The following values of mean nearest-neighbour distance and work function were computed for 19 films with (010) faces. All calculations were performed with PBE in VASP.

```
crystal         crystal structure                    film  mean nearest-neighbour distance (Å)  work function (eV)
Hg(010)                       bcc                  16.9 Å                               3.3603               4.210
La2CdSi(010)                 Amm2                   9.1 Å                               2.9077               2.883
InSe(010)                    Pnnm                   5.6 Å                               2.7997               4.741
TaNbSb2(010)                 Imm2                   7.5 Å                               2.7803               4.481
Ca2AgSi(010)                 Amm2                   3.9 Å                               2.7749               2.382
NbW2(010)                    Fmmm                   6.8 Å                               2.7471               4.747
Rb2Pd3Se4(010)               Fddd                   8.5 Å                               2.6836               4.338
Al2Mo(010)                   Cmmm                  12.1 Å                               2.6428               4.287
WSiGe(010)                   Cmcm                  16.1 Å                               2.6168               4.303
YbZrSi2(010)                 Amm2                   4.1 Å                               2.6138               3.563
AlAu(010)                  P2_1/m                   3.5 Å                               2.4733               4.168
FeCo(010)                    Cmmm                  12.1 Å                               2.4256               4.837
NbVP2(010)                   Imm2                   6.6 Å                               2.4252               4.271
CoCuSi2(010)               Pmn2_1                  10.4 Å                               2.3107               4.693
CoNiSiGe(010)              Pmc2_1                  17.8 Å                               2.2949               4.291
Ti5C2N3(010)                 Immm                   8.5 Å                               2.0620               3.329
Ta2VCN2(010)                 Amm2                  18.1 Å                               1.9944               4.255
TiNbO4(010)                  Cmmm                  13.6 Å                               1.9607               4.423
ZnBe3O4(010)                    –  10 Å, O at the surface                               1.6280               4.609
```

At one end of the range lies FeCo(010), whose work function of 4.837 eV is the largest in the table. At the other end lies Ca2AgSi(010), with 2.382 eV. No clear relation between the work function and the mean nearest-neighbour distance can be seen in this table. A similar work function does not guarantee a similar mean nearest-neighbour distance. For Hg(010) and CoNiSiGe(010), the work function is 4.210 eV and 4.291 eV, but the mean nearest-neighbour distance is 3.3603 Å and 2.2949 Å. For the 6 crystals that contain silicon, the work function averages 3.686 eV. The remaining crystals average 4.361 eV.